## The outward shift of the neighbours and maximum shift of a host atom of platinum vacancies

Calculations with PBEsol in VASP 6.6.1 provide the outward shift of the neighbours and maximum shift of a host atom of the 10 platinum vacancies gathered in the table below.

```
crystal     crystal structure                                      defect  mean outward shift of neighbours (Å)  max. shift of a host atom (Å)
K2PtCl4                P4/mmm                Pt vacancy, cell of 27 atoms                                  0.33                          0.335
YPtSb            half-Heusler                Pt vacancy, cell of 23 atoms                                 -0.07                          0.170
HfPtSi2                Pmn2_1                Pt vacancy, cell of 31 atoms                                 -0.05                          0.121
PtRuO4                   Cmmm                Pt vacancy, cell of 23 atoms                                  0.09                          0.113
PdPtTe4                P2_1/c                Pt vacancy, cell of 23 atoms                                 -0.06                          0.095
AlGaPt10P2               Pmmm  Pt vacancy (site 2 of 4), cell of 27 atoms                                 -0.05                          0.088
Cu5Pt                    Cmmm                Pt vacancy, cell of 35 atoms                                 -0.05                          0.073
AgPt                     R-3m                Pt vacancy, cell of 31 atoms                                 -0.03                          0.068
PdPt                     R-3m                Pt vacancy, cell of 31 atoms                                 -0.06                          0.065
AlCuPt2                P4/mmm                Pt vacancy, cell of 31 atoms                                 -0.05                          0.057
```

As far as this set of crystals is concerned, the maximum shift of a host atom gives no clear indication of the outward shift of the neighbours.